Calculated minimum direct gap and lattice parameter a of crystals of space group P-4m2

Calculations with GPAW 26.7.0 at the WC level furnish the minimum direct gap and lattice parameter a of the 11 crystals of space group P-4m2 collected in the following table.

```
crystal     minimum direct gap (eV)  a (Å)
GaAlN2                        2.674   3.17
LuTaO4                        2.658   3.54
ScAl2Ga3N6                    2.412   3.22
HfSnO4                        2.026   3.56
Al2Ga3InN6                    1.423   3.23
Al2AsP                        1.335   3.94
GaBP2                         0.620   3.49
SiGe3                         0.564   3.97
Al3GaAs2N2                    0.542   3.63
InAlSb2                       0.528   4.47
GaAlSb2                       0.516   4.34
```

At 2.674 eV, the minimum direct gap of GaAlN2 is the largest in the table, whereas that of GaAlSb2, at 0.516 eV, is the smallest. A larger lattice parameter a tends to go with a smaller minimum direct gap in this table. The tendency does not hold for LuTaO4 and Al2Ga3InN6. Although the lattice parameter a of LuTaO4 is larger (3.54 Å as against 3.23 Å), its minimum direct gap of 2.658 eV is larger than the 1.423 eV of Al2Ga3InN6. Consider LuTaO4 and GaBP2. Their lattice parameters a are nearly equal, 3.54 Å against 3.49 Å, whereas their minimum direct gaps, 2.658 eV against 0.620 eV, are not.